## Results for silicon vacancies, density of states near the Fermi level and defect formation energy

The table below lists density of states near the Fermi level and defect formation energy for 9 silicon vacancies, all calculated with PBE in CP2K 2026.2.

| crystal | crystal structure | defect | DOS within 0.4 eV of the Fermi level (states/eV per atom) | defect formation energy (eV) |
|---|---|---|---|---|
| CoNiSi2 | P2_1 | Si vacancy (next to 4 Co, 3 Ni and 6 Si), cell of 31 atoms | 0.4 | 0.6 |
| TiSi | Pnma | Si vacancy, cell of 31 atoms | 0.6 | 2.8 |
| TiSi2 | Fddd | Si vacancy, cell of 35 atoms | 0.5 | 2.5 |
| Co3NiSi8 | Pmmm | Si vacancy (next to 3 Co, 1 Ni and 6 Si), cell of 23 atoms | 0.4 | 2.0 |
| Si4GeSn3 | Cm | Si vacancy (site 2 of 3), cell of 31 atoms | 0.2 | 1.3 |
| NbW2Si6 | C2/m | Si vacancy (next to 5 Si and 5 W), cell of 26 atoms | 0.4 | 3.0 |
| TiCoSi | P-62m | Si vacancy (next to 3 Co and 6 Ti), cell of 26 atoms | 0.7 | 3.3 |
| W2MoSi5Ge | Cm | Si vacancy (next to 1 Ge, 1 Mo, 4 Si and 4 W), cell of 26 atoms | 0.4 | 2.6 |
| YAlSi | Cmcm | Si vacancy, cell of 35 atoms | 0.3 | 1.5 |

Of all entries, the Si vacancy in TiCoSi shows the highest density of states near the Fermi level, 0.7 states/eV per atom, and the Si vacancy in Si4GeSn3 the lowest, 0.2 states/eV per atom. Mostly, the crystals with a higher defect formation energy also show a higher density of states near the Fermi level.

The Si vacancy in NbW2Si6 goes against this: its defect formation energy is higher than that of the Si vacancy in TiSi2 (3.0 eV against 2.5 eV), yet its density of states near the Fermi level is lower, 0.4 states/eV per atom against 0.5 states/eV per atom. The Si vacancy in YAlSi and the Si vacancy in CoNiSi2 break the pattern as well. The defect formation energy of the Si vacancy in YAlSi is higher, at 1.5 eV compared with 0.6 eV, but its density of states near the Fermi level (0.3 states/eV per atom) is lower than that of the Si vacancy in CoNiSi2 (0.4 states/eV per atom). If you take the 3 crystals that contain titanium, their density of states near the Fermi level averages 0.6 states/eV per atom, while the rest come to 0.4 states/eV per atom. Defect energies are for the neutral state, taking the pure elements as the source and sink of atoms.